Calculations with PBE in the unnamed plane-wave code were carried out for 12 crystals of space group P-6. The resulting formation energy, lattice parameter a and density of states near the Fermi level are summarized in the table. The column of mean atomic masses is given by the formula of each crystal rather than by the calculations.

```
crystal      formation energy (eV/atom)  a (Å)  DOS within 0.2 eV of the Fermi level (states/eV per atom)  mean atomic mass (u)
La3Ga2In3Tl                      −0.509   7.86                                                        0.6                122.78
La3Ga2TlPd3                      −0.620   7.48                                                        0.7                119.98
CaCdGeSe3                        −0.654   7.04                                                        0.4                 77.01
CaCuGeSe3                        −0.518   6.66                                                        0.4                 68.86
Mn3Pt3SbP2                       −0.238   6.58                                                        0.5                103.75
Mn3Cu3SbP2                       −0.037   6.34                                                        0.6                 59.91
Ti3Ni3SiGe2                      −0.703   6.20                                                        0.6                 54.78
Mn3Ni3BiP2                       −0.226   6.20                                                        0.7                 67.98
Mn3Ni3SbP2                       −0.348   6.12                                                        0.7                 58.29
Ti3Co3SiGe2                      −0.656   6.11                                                        0.8                 54.86
Mn3Ni3GeP2                       −0.467   5.98                                                        0.6                 52.83
Mn3Ni3AsP2                       −0.461   5.96                                                        0.7                 53.08
```

A broad positive relation between lattice parameter a and mean atomic mass is seen: the crystals with a larger lattice parameter a mostly show a higher mean atomic mass. One deviation is seen for Ti3Ni3SiGe2 compared with Mn3Ni3SbP2: the lattice parameter a is larger for Ti3Ni3SiGe2 (6.20 Å) than for Mn3Ni3SbP2 (6.12 Å), whereas the mean atomic mass of Ti3Ni3SiGe2 (54.78 u) is lower than that of Mn3Ni3SbP2 (58.29 u).

Values of the lattice parameter a range from 5.96 Å for Mn3Ni3AsP2 to 7.86 Å for La3Ga2In3Tl. Along the series Mn3Ni3AsP2 5.96 Å, Mn3Ni3SbP2 6.12 Å, Mn3Ni3BiP2 6.20 Å, in which one element is replaced by the next member of its group, the lattice parameter a rises at each step.